This page collects the calculated mean nearest-neighbour distance and density of 19 crystals with the rock-salt structure, obtained with SCAN in VASP. Mean atomic masses come from the formulas, not from the calculations.

| crystal | mean nearest-neighbour distance (Å) | mean atomic mass (u) | density (g/cm³) |
|---|---|---|---|
| SiC | 2.0113 | 20 | 4.1 |
| VN | 2.0482 | 32 | 6.3 |
| GaN | 2.1068 | 42 | 7.4 |
| AgF | 2.4494 | 63 | 7.2 |
| NbP | 2.5370 | 62 | 6.3 |
| TiGe | 2.5664 | 60 | 5.9 |
| NbAs | 2.6248 | 84 | 7.7 |
| BeTe | 2.6687 | 68 | 6.0 |
| ScAs | 2.7364 | 60 | 4.9 |
| SnP | 2.7784 | 75 | 5.8 |
| RbF | 2.8057 | 52 | 3.9 |
| GeSe | 2.8100 | 76 | 5.7 |
| LaP | 3.0299 | 85 | 5.1 |
| CdTe | 3.0314 | 120 | 7.2 |
| InBi | 3.1221 | 162 | 8.8 |
| CaTe | 3.1917 | 84 | 4.3 |
| LaSb | 3.2688 | 130 | 6.2 |
| RbCl | 3.2891 | 60 | 2.8 |
| RbBr | 3.4454 | 83 | 3.4 |

- At 3.4454 Å, the mean nearest-neighbour distance of RbBr is the largest in the table. At 2.0113 Å, that of SiC is the smallest.
- On the whole, the mean atomic mass is higher where the mean nearest-neighbour distance is larger.
- Not all crystals follow this. RbCl has a larger mean nearest-neighbour distance than NbAs (3.2891 Å against 2.6248 Å) but a lower mean atomic mass (60 u against 84 u).